For 10 crystals that contain oxygen, the density and band gap were calculated with PBEsol, using VASP, and the results are collected in the following table. Of the quantities listed, only the mean atomic mass is independent of the calculations, since it is fixed by the formula. Measured band gaps are usually larger than those obtained with PBEsol.

```
crystal	mean atomic mass (u)	density (g/cm³)	band gap (eV)
PbO2 (fluorite)	79.73	10.5	0.00
Nb3O (Pm-3n)	73.68	8.3	0.00
Zr3O (P6_322)	72.42	6.9	0.00
PbO2 (CdI2 type)	79.73	8.6	0.69
SnO2 (Pa-3)	50.24	7.5	0.82
PbZrO3 (cubic perovskite)	69.28	8.1	2.33
YScO3 (P6_3/mmc)	36.37	4.5	3.20
La2Y4O9 (C2/m)	51.83	6.1	4.01
HfO2 (P4_2/nmc)	70.16	10.8	4.58
SiO2 (P3_221)	20.03	2.6	5.72
```

The table shows a broad inverse tendency: where the band gap is larger, the mean atomic mass is usually lower. One departure concerns HfO2 and SnO2. With a band gap of 4.58 eV, HfO2 exceeds SnO2 (0.82 eV), while its mean atomic mass, at 70.16 u, is higher than that of SnO2, at 50.24 u.